# Results for crystals that contain sulfur: band gaps

For 17 crystals that contain sulfur we calculated the band gaps with HSE06 in VASP, and the results are in the table below. We relaxed the structures with PBE first and then ran the calculations on them. The mean atomic mass in the table comes straight from the formula, not from the calculations.

| crystal | structure | mean atomic mass (u) | band gap (eV) |
|---|---|---|---|
| Pb5Te4S | I4/mmm | 157.85 | 0.886 |
| CdPbSeS | P6_3mc | 107.66 | 1.822 |
| CdHgS2 | P3m1 | 94.28 | 1.114 |
| Cd6TeSe2S3 | P3m1 | 88.02 | 0.706 |
| BaSeS | Cc | 82.79 | 2.068 |
| HfAg4S4 | I-42m | 82.02 | 2.163 |
| Cs2Na2TeS | P4mm | 78.58 | 2.857 |
| InCuSeS | R3m | 72.35 | 0.322 |
| ZrSnSe2S2 | C2 | 72.00 | 1.933 |
| SrCaTeS | R3m | 71.84 | 2.374 |
| MgZnIn4S8 | F-43m | 57.53 | 2.381 |
| Li2CuTeS3I | Cm | 53.51 | 2.231 |
| Mg4Se3S | R3m | 45.77 | 3.547 |
| ZnCo2S4 | spinel | 44.50 | 1.808 |
| B2TeS2 | I4_1md | 42.67 | 2.687 |
| NaGaP2S7 | C2 | 34.46 | 3.046 |
| K3NaLi4S4 | P-43m | 24.69 | 3.684 |

The band gap ranges from 0.322 eV for InCuSeS up to 3.684 eV for K3NaLi4S4. On the whole, the band gap and the mean atomic mass move in opposite directions: a larger band gap tends to come with a lower mean atomic mass. Cs2Na2TeS and ZnCo2S4 go the other way. Although the band gap of Cs2Na2TeS (2.857 eV) is larger than that of ZnCo2S4 (1.808 eV), the mean atomic mass of Cs2Na2TeS (78.58 u) is higher than that of ZnCo2S4 (44.50 u). CdPbSeS and InCuSeS also go against the trend: the band gap of CdPbSeS is larger (1.822 eV against 0.322 eV), yet its mean atomic mass is higher (107.66 u against 72.35 u). The mean band gap is 3.196 eV for the 3 crystals that contain sodium and 1.860 eV for all other crystals in the table.